**Results for films with (11-20) faces: surface energy and mean nearest-neighbour distance**

Calculations with PET-OMat-S in UPET give the surface energy and mean nearest-neighbour distance of 9 films with (11-20) faces. The table collects the results.

| crystal | crystal structure | film | surface energy (J/m²) | mean nearest-neighbour distance (Å) |
|---|---|---|---|---|
| B3PN2(11-20) | P3m1 | 8.3 Å | 0.4 | 1.60 |
| NbVC2(11-20) | P-6m2 | 4.5 Å | 2.9 | 1.88 |
| Al2PN(11-20) | P3m1 | 7.0 Å | 0.4 | 1.97 |
| BaCaF4(11-20) | R-3m | 4.1 Å | 0.3 | 2.33 |
| Zn3TeSeS(11-20) | P3m1 | 8.2 Å | 0.2 | 2.41 |
| Fe3Ge2(11-20) | P-6m2 | 3.9 Å | 1.3 | 2.42 |
| TiAs(11-20) | P6_3/mmc | 7.3 Å | 1.3 | 2.50 |
| CoPt(11-20) | WC type | 9.4 Å | 2.2 | 2.61 |
| GaInSb2(11-20) | R3m | 4.5 Å | 0.3 | 2.70 |

The mean nearest-neighbour distance reaches its maximum for GaInSb2(11-20) and its minimum for B3PN2(11-20). The two values are 2.70 Å and 1.60 Å. The table gives no sign of a clear link between the surface energy and the mean nearest-neighbour distance.